# Calculated band gap, density and lattice parameter a for crystals of space group Imm2 that contain arsenic

SIESTA calculations at the PBEsol+D3 level gave the band gap, density and lattice parameter a of the 6 crystals of space group Imm2 that contain arsenic listed here. Mean atomic masses are taken from the formula and were not calculated.

```
crystal   band gap (eV)  density (g/cm³)  mean atomic mass (u)   a (Å)
In3SbAsP           0.00            5.446                  95.4  4.3640
Ga5Sb4As           0.00            5.517                  91.1  4.2693
In3AsP2            0.36            5.065                  80.2  4.2092
GaIn2As3           0.00            5.516                  87.4  4.1996
Al3AsP2            1.33            2.841                  36.3  3.9184
Ga3AsP2            1.38            4.566                  57.7  3.9033
```

In3SbAsP has the largest lattice parameter a in the table (4.3640 Å), and Ga3AsP2 has the smallest (3.9033 Å). The mean atomic mass tends to be higher where the lattice parameter a is larger. One exception: In3AsP2 has a larger lattice parameter a than GaIn2As3 (4.2092 Å against 4.1996 Å), while its mean atomic mass is lower (80.2 u against 87.4 u). Moving one element down its group gives Al3AsP2 3.9184 Å, Ga3AsP2 3.9033 Å, In3AsP2 4.2092 Å. The lattice parameter a changes direction along the way.